**Crystals of two elements and their minimum optical phonon frequency and transverse speed of sound**

For 13 crystals of two elements, the minimum optical phonon frequency and transverse speed of sound were obtained from PET-OMAD-S calculations carried out with UPET 0.3.1, and the results are collected in the following table.

| crystal | min. optical phonon at Γ (cm⁻¹) | transverse speed of sound (km/s) |
|---|---|---|
| In4Cu (Ccce) | 27 | 0.920 |
| Nb3W (R-3m) | 125 | 1.809 |
| Sr2Sn (Pnma) | 49 | 1.834 |
| Zr3Pd5 (P4/mmm) | 58 | 2.031 |
| TaV2 (cubic Laves) | 139 | 2.127 |
| CaSn (Cmcm) | 58 | 2.226 |
| Pd5Mo (P-62m) | 113 | 2.453 |
| TaAl2 (P6/mmm) | 85 | 2.636 |
| V2W (cubic Laves) | 148 | 2.690 |
| SrSi2 (CdI2 type) | 158 | 2.978 |
| V2In (I4/mmm) | 158 | 2.991 |
| MoSi2 (I4/mmm) | 274 | 5.003 |
| Be5Co (F-43m) | 285 | 5.657 |

As a rule, those crystals whose minimum optical phonon frequency is higher also have a transverse speed of sound that is higher. Not every crystal fits. Nb3W has a higher minimum optical phonon frequency than CaSn (125 cm⁻¹ against 58 cm⁻¹), but a lower transverse speed of sound (1.809 km/s against 2.226 km/s). At the upper end of the range of minimum optical phonon frequencies stands Be5Co with 285 cm⁻¹, and at the lower end In4Cu with 27 cm⁻¹.